Calculated values for crystals that contain tin: band gap and formation energy

Each of the 13 crystals that contain tin in the table has been treated with rVV10 in the unnamed code, and the band gap and formation energy given there are the results of these calculations.

| crystal | structure | band gap (eV) | formation energy (eV/atom) |
|---|---|---|---|
| Ba3Ti2SnO9 | Cmm2 | 2.3 | −3.03 |
| SrZrSnPbO6 | F-43m | 3.1 | −2.52 |
| BaSnO2 | Cmc2_1 | 1.4 | −2.11 |
| ZnSn3O4 | Pmm2 | 0.7 | −1.35 |
| Zr2MoSnS8 | P2/m | 0.0 | −1.11 |
| SnO | wurtzite | 1.2 | −1.06 |
| GeSnBi4Se8 | C2/m | 0.2 | −0.38 |
| WSn3Se8 | P-3m1 | 0.0 | −0.22 |
| SnBiSbTe4 | R-3m | 0.2 | −0.21 |
| HgSnTeSe | Pm | 0.0 | −0.19 |
| Ge4Sn4Te9S3 | P1 | 0.3 | −0.19 |
| GeSnTe2 | Pmc2_1 | 0.3 | −0.17 |
| HgSnSe2 | P-6m2 | 0.0 | −0.08 |

A higher formation energy generally goes along with a smaller band gap in this table. Counter to this trend, the formation energy of Ge4Sn4Te9S3 (−0.19 eV/atom) is higher than that of Zr2MoSnS8 (−1.11 eV/atom), and yet the band gap of Ge4Sn4Te9S3 (0.3 eV) is larger than that of Zr2MoSnS8 (0.0 eV). Averaged over the 5 crystals that contain oxygen, the band gap is 1.7 eV, whereas the others average 0.1 eV.